**Volume per atom, heat capacity at 300 K and minimum optical phonon frequency, crystals that contain cadmium**

Calculated with PET-OMAD-S in UPET: volume per atom, heat capacity at 300 K and minimum optical phonon frequency for 11 crystals that contain cadmium.

```
crystal   structure  volume per atom (Å³)  isobaric heat capacity at 300 K (J/(K·mol of atoms))  min. optical phonon at Γ (cm⁻¹)
Zn3CdS4          Cm                  20.5                                                 22.80                               51
ZnCd2S3        P3m1                  22.8                                                 23.05                               38
ZnCdSe2       P-4m2                  25.1                                                 23.99                               54
HgCdTe2        P3m1                  34.4                                                 24.58                               19
CdSe      NiAs type                  22.7                                                 25.34                               63
In2CdSe4        I-4                  28.2                                                 24.13                               57
ZnCdSe2         R3m                  25.2                                                 23.98                               42
BeCd2Se3      I-4m2                  24.0                                                 23.12                               39
CdPt        WC type                  16.8                                                 24.93                               86
ZrCdAg2     Heusler                  18.4                                                 24.96                              111
CdP4         P2_1/c                  20.1                                                 21.81                               24
```

The heat capacity at 300 K of CdSe, 25.34 J/(K·mol of atoms), is the highest in the table. That of CdP4, 21.81 J/(K·mol of atoms), is the lowest. Crystals with a higher minimum optical phonon frequency mostly have a higher heat capacity at 300 K, with some exceptions. One exception: the minimum optical phonon frequency of Zn3CdS4 is higher than that of HgCdTe2, 51 cm⁻¹ against 19 cm⁻¹, yet its heat capacity at 300 K, 22.80 J/(K·mol of atoms), is lower than 24.58 J/(K·mol of atoms).